The table below lists the distance to the site's neighbours, substitution energy, maximum gap near the Fermi level and change in volume per atom of 11 lanthanum-doped crystals that contain oxygen, all calculated with r2SCAN in the unnamed code.

<table>
<tr><th>crystal</th><th>crystal structure</th><th>defect</th><th>mean distance to neighbours (Å)</th><th>substitution energy (eV)</th><th>max. gap near the Fermi level (eV)</th><th>change in volume (%)</th></tr>
<tr><td>SrSc2O4</td><td>Cmcm</td><td>La-doped, cell of 42 atoms</td><td>2.474</td><td>-0.17</td><td>3.212</td><td>0.0</td></tr>
<tr><td>Ba2CaMoO6</td><td>I4/m</td><td>La-doped, cell of 30 atoms</td><td>2.910</td><td>-0.61</td><td>2.427</td><td>-0.9</td></tr>
<tr><td>Sc2O3</td><td>C2/m</td><td>La-doped, cell of 30 atoms</td><td>2.383</td><td>1.80</td><td>4.126</td><td>4.4</td></tr>
<tr><td>ZrO2</td><td>rutile</td><td>La-doped, cell of 24 atoms</td><td>2.349</td><td>3.68</td><td>4.129</td><td>4.6</td></tr>
<tr><td>Mg2Zn3CdO6</td><td>Cm</td><td>La-doped, cell of 36 atoms</td><td>2.269</td><td>-0.16</td><td>1.558</td><td>4.4</td></tr>
<tr><td>Y3TaO7</td><td>Cmcm</td><td>La-doped, cell of 44 atoms</td><td>2.547</td><td>-0.10</td><td>4.109</td><td>1.1</td></tr>
<tr><td>MgZn2O3</td><td>Pmm2</td><td>La-doped, cell of 48 atoms</td><td>2.267</td><td>0.11</td><td>1.778</td><td>3.2</td></tr>
<tr><td>Ca2NbBiO6</td><td>Amm2</td><td>La-doped, cell of 40 atoms</td><td>2.372</td><td>-0.38</td><td>1.345</td><td>2.5</td></tr>
<tr><td>ScTaO4</td><td>C2/c</td><td>La-doped, cell of 24 atoms</td><td>2.429</td><td>0.42</td><td>4.308</td><td>6.1</td></tr>
<tr><td>ThGeO4</td><td>I4_1/amd</td><td>La-doped, cell of 36 atoms</td><td>2.481</td><td>4.03</td><td>4.516</td><td>0.6</td></tr>
<tr><td>YCuO2</td><td>R-3m</td><td>La-doped, cell of 28 atoms</td><td>2.420</td><td>0.60</td><td>2.901</td><td>2.5</td></tr>
</table>

There is a general tendency here: where the substitution energy is higher, the maximum gap near the Fermi level is usually larger as well. Comparing La-doped MgZn2O3 and La-doped SrSc2O4 shows an exception. The substitution energy is higher for La-doped MgZn2O3 (0.11 eV) than for La-doped SrSc2O4 (-0.17 eV). The maximum gap near the Fermi level, however, is smaller for La-doped MgZn2O3 (1.778 eV) than for La-doped SrSc2O4 (3.212 eV). The defects are neutral, and their energies are for atoms exchanged with the pure elements.